Band gap, minimum optical phonon frequency and formation energy for a set of crystals that contain phosphorus

For 10 crystals that contain phosphorus, we calculated the band gap, minimum optical phonon frequency and formation energy with r2SCAN+D3(BJ), using the unnamed code, and collect the results in the following table.

```
crystal	structure	band gap (eV)	min. optical phonon at Γ (cm⁻¹)	formation energy (eV/atom)
AlPSe2S2	C2	2.0	69	-0.61
MgGeP2	I-42d	1.7	113	-0.40
Al2AsP	R3m	1.7	68	-0.66
ZnGeP2	I-42d	1.4	101	-0.28
ScPSe2S2	C2	1.3	67	-0.94
PTeI	P3m1	0.9	79	-0.05
As3PS6	Pm	0.8	42	-0.15
CuAu2PS4	I-4	0.6	-33	-0.16
As3PSe6	Pm	0.3	48	-0.07
Ca3Ag3Bi2P	P-6	0.0	51	-0.73
```

Looking down the table, one sees that the minimum optical phonon frequency mostly follows the band gap: crystals with a larger band gap usually have a higher minimum optical phonon frequency. AlPSe2S2 is an exception to this trend: its band gap is larger than that of ZnGeP2 (2.0 eV against 1.4 eV), yet its minimum optical phonon frequency is lower (69 cm⁻¹ against 101 cm⁻¹).

Of all entries, MgGeP2 shows the highest minimum optical phonon frequency, at 113 cm⁻¹, while CuAu2PS4 shows the lowest minimum optical phonon frequency, at -33 cm⁻¹. The mean minimum optical phonon frequency is 36 cm⁻¹ for the 4 crystals that contain sulfur and 77 cm⁻¹ for all other entries.

As is common practice, imaginary frequencies are listed here as negative numbers. Wherever such a value appears, the structure should be regarded as unstable in this form.